The volume per atom and transverse speed of sound of crystals of space group P-6m2

The table lists 7 crystals of space group P-6m2. For each one it gives the volume per atom and transverse speed of sound. All values were calculated with PBEsol in GPAW.

```
crystal     volume per atom (Å³)  transverse speed of sound (km/s)
ZrMo3N4                   10.247                              3.94
NiRu2Mo                   13.232                              3.28
LaScO3                    18.298                              2.99
SrScGeH                   20.235                              2.70
Y4P2Se3                   25.836                              2.02
MgCuSe2                   21.725                              1.74
NaSn2AsBr2                27.549                              1.65
```

- At the top for volume per atom stands NaSn2AsBr2, with 27.549 Å³. At the bottom stands ZrMo3N4, with 10.247 Å³.
- The volume per atom and the transverse speed of sound tend to move in opposite directions. Where the volume per atom is larger, the transverse speed of sound is usually lower.
- The tendency does not hold for Y4P2Se3 and MgCuSe2. With 25.836 Å³ against 21.725 Å³, Y4P2Se3 has the larger volume per atom, but with 2.02 km/s against 1.74 km/s, its transverse speed of sound is higher.